## Table of density of states near the Fermi level and volume per atom for crystals of two elements

The following table holds calculated density of states near the Fermi level and volume per atom for 20 crystals of two elements. We run all calculations with LDA in GPAW.

| crystal | structure | DOS within 0.2 eV of the Fermi level (states/eV per atom) | volume per atom (Å³) |
|---|---|---|---|
| LaBi3 | Cu3Au type | 0.6 | 29.3 |
| InGe | zinc blende | 0.6 | 27.4 |
| AsTe | rock salt | 0.5 | 24.4 |
| AuSn4 | Ccce | 0.4 | 24.1 |
| GaSb | CsCl type | 0.5 | 21.6 |
| GeSe2 | CdI2 type | 0.3 | 21.4 |
| AlSb | CsCl type | 0.5 | 21.2 |
| Zr3Au | Pm-3n | 1.1 | 19.6 |
| Al5In2 | C2/m | 0.4 | 18.8 |
| Hf2S | P6_3/mmc | 0.4 | 18.4 |
| Au5Sb | R32 | 0.3 | 17.9 |
| Li5Sn2 | R-3m | 0.2 | 16.8 |
| AlAg | R-3m | 0.3 | 15.7 |
| NbMo3 | Cmmm | 0.5 | 15.5 |
| NiS | P4/nmm | 1.0 | 15.0 |
| Cu3Sn | P-6m2 | 0.4 | 14.5 |
| FePt3 | Cu3Au type | 1.3 | 14.0 |
| VS | NiAs type | 0.7 | 12.5 |
| CoSi2 | fluorite | 0.3 | 12.3 |
| VB | Cmcm | 0.3 | 8.7 |

Across the table, density of states near the Fermi level and volume per atom vary without a clear pattern between them.